Computed longitudinal speed of sound, Debye temperature, elastic constant C11 and elastic constant C44 for crystals of three elements

This table holds longitudinal speed of sound, Debye temperature, elastic constant C11 and elastic constant C44 for 9 crystals of three elements. The calculations used PBEsol as implemented in VASP.

| crystal | structure | longitudinal speed of sound (km/s) | elastic Debye temperature (K) | C11 (GPa) | C44 (GPa) |
|---|---|---|---|---|---|
| Rb4SnS4 | P-43m | 2.88 | 161.81 | 31.06 | 6.6 |
| Ag2ICl | P3m1 | 2.74 | 99.28 | 41.80 | 3.2 |
| ThCs2F6 | P-62m | 3.40 | 217.38 | 66.72 | 13.5 |
| Li6NCl3 | P-3m1 | 6.28 | 520.29 | 83.23 | 25.3 |
| CdPtPb | half-Heusler | 3.07 | 156.91 | 118.01 | 21.1 |
| ThAl8Cu4 | I4/mmm | 5.63 | 410.93 | 198.45 | 53.9 |
| CaRh2Si2 | I4/mmm | 6.31 | 476.94 | 245.67 | 76.6 |
| Fe3PdN | Pm-3m | 6.32 | 502.83 | 368.96 | 89.0 |
| AlIr2W | P4/mmm | 5.51 | 432.87 | 596.06 | 204.1 |

Where the Debye temperature is higher, the longitudinal speed of sound is usually higher too. Rb4SnS4 is an exception. Its Debye temperature is higher than that of CdPtPb (161.81 K against 156.91 K), but its longitudinal speed of sound is lower (2.88 km/s against 3.07 km/s). Of all crystals here, Li6NCl3 has the highest Debye temperature (520.29 K) and Ag2ICl the lowest Debye temperature (99.28 K).